**Crystals of three elements: band gap and maximum atomic spin moment**

For 12 crystals of three elements, the band gap and maximum atomic spin moment were calculated with PBE+U, using VASP, and the results are collected in the following table. These calculations start from structures that had already been relaxed with PBEsol. It should be kept in mind that the mean atomic mass is determined by the formula, not by the calculations.

| crystal | band gap (eV) | mean atomic mass (u) | max. spin moment of an atom (μB) |
|---|---|---|---|
| HoOs2Sn2 (I4/mmm) | 0.000 | 156.6 | 3.99 |
| TaVSe5 (C2/m) | 0.000 | 89.5 | 1.82 |
| Gd2SeO2 (P-3m1) | 1.955 | 85.1 | 6.84 |
| TiIn3O6 (R3) | 0.000 | 48.8 | 0.48 |
| FeSbO3 (R3c) | 2.061 | 45.1 | 4.18 |
| V3PbO8 (Cmmm) | 0.000 | 40.7 | 1.06 |
| TiNbO4 (I-4m2) | 0.000 | 34.1 | 0.00 |
| TiNbO4 (P2_1/c) | 0.000 | 34.1 | 0.50 |
| MnNiF4 (Cmmm) | 3.337 | 31.6 | 4.69 |
| Mn3NiF8 (P2/m) | 3.259 | 31.3 | 4.66 |
| LiCo2O4 (Imma) | 0.000 | 27.0 | 2.96 |
| TiAlO3 (R3c) | 0.000 | 24.6 | 0.94 |

At the extremes of the table are Gd2SeO2, whose maximum atomic spin moment of 6.84 μB is the largest maximum atomic spin moment listed, and TiNbO4 (I-4m2), whose maximum atomic spin moment of 0.00 μB is the smallest maximum atomic spin moment. The table shows a broad tendency for the maximum atomic spin moment to follow the band gap: where the band gap is larger, the maximum atomic spin moment is usually larger too. Mn3NiF8 departs from this trend. Its band gap is larger than that of Gd2SeO2 (3.259 eV against 1.955 eV), yet its maximum atomic spin moment is smaller (4.66 μB against 6.84 μB). Of the crystals in the table, 4 contain titanium. Their mean maximum atomic spin moment is 0.48 μB, while that of the remaining crystals is 3.77 μB.